Table of minimum direct gaps for crystals that contain silicon

The following table holds calculated minimum direct gaps for 6 crystals that contain silicon. The calculations used PBE+D3 and were run in GPAW. The crystal structures had been relaxed beforehand with r2SCAN. The column of mean atomic mass follows from the chemical formula and was not calculated.

| crystal | structure | mean atomic mass (u) | minimum direct gap (eV) |
|---|---|---|---|
| SiO2 | P6_422 | 20.0 | 6.15 |
| SiO2 | rutile | 20.0 | 5.30 |
| SiC | zinc blende | 20.0 | 4.61 |
| Mg2SiGeO6 | Cc | 24.5 | 3.91 |
| SnSiO4 | Pmma | 35.1 | 2.39 |
| Mg2Si | antifluorite | 25.6 | 1.80 |

Of the crystals in the table, SiO2 (P6_422) has the largest minimum direct gap, 6.15 eV, and Mg2Si the smallest minimum direct gap, 1.80 eV. In most cases, where the minimum direct gap is larger, the mean atomic mass is lower. SnSiO4 and Mg2Si go against this tendency: SnSiO4 has the larger minimum direct gap of the two (2.39 eV against 1.80 eV), yet its mean atomic mass, 35.1 u, is higher than that of Mg2Si, 25.6 u.